# Results for crystals that contain zirconium: formation energy, density and volume per atom

The following 6 crystals that contain zirconium were calculated with PBEsol in VASP, and the table gives their formation energy, density and volume per atom. Mean atomic masses in the table are derived from the formulae, not from the calculations.

```json
[
  {"crystal": "KScZr2O6 (P4/mmm)", "formation energy (eV/atom)": -2.9628, "density (g/cm³)": 4.505, "volume per atom (Å³)": 13.361, "mean atomic mass (u)": 36.2},
  {"crystal": "Zr2HfTiSO7 (C2)", "formation energy (eV/atom)": -3.0473, "density (g/cm³)": 5.245, "volume per atom (Å³)": 14.587, "mean atomic mass (u)": 46.1},
  {"crystal": "BaZrFe2O6 (R3)", "formation energy (eV/atom)": -2.2406, "density (g/cm³)": 5.990, "volume per atom (Å³)": 12.092, "mean atomic mass (u)": 43.6},
  {"crystal": "ZrAsP (Pmc2_1)", "formation energy (eV/atom)": -0.9847, "density (g/cm³)": 6.243, "volume per atom (Å³)": 17.476, "mean atomic mass (u)": 65.7},
  {"crystal": "ZrHf2WSi4 (Pmm2)", "formation energy (eV/atom)": -0.3965, "density (g/cm³)": 9.262, "volume per atom (Å³)": 16.682, "mean atomic mass (u)": 93.0},
  {"crystal": "ZrHf2TiN4 (P2/m)", "formation energy (eV/atom)": -1.9446, "density (g/cm³)": 10.398, "volume per atom (Å³)": 11.021, "mean atomic mass (u)": 69.0}
]
```

The density ranges from 4.505 g/cm³ for KScZr2O6 to 10.398 g/cm³ for ZrHf2TiN4. In general, the mean atomic mass is higher where the density is higher. The relation is a tendency, not a rule. The tendency does not hold for BaZrFe2O6 compared with Zr2HfTiSO7. With a higher density (5.990 g/cm³, against 5.245 g/cm³ for Zr2HfTiSO7), BaZrFe2O6 has a lower mean atomic mass, 43.6 u against 46.1 u. Zr2HfTiSO7 is the less dense of the two although its atoms are heavier than those of BaZrFe2O6. The reason is its larger volume per atom, 14.587 Å³ against 12.092 Å³. Since density is mean atomic mass divided by volume per atom, this accounts for the difference. Splitting the table by whether the crystals contain oxygen gives mean densities of 5.247 g/cm³ for those 3 crystals and 8.634 g/cm³ for the others.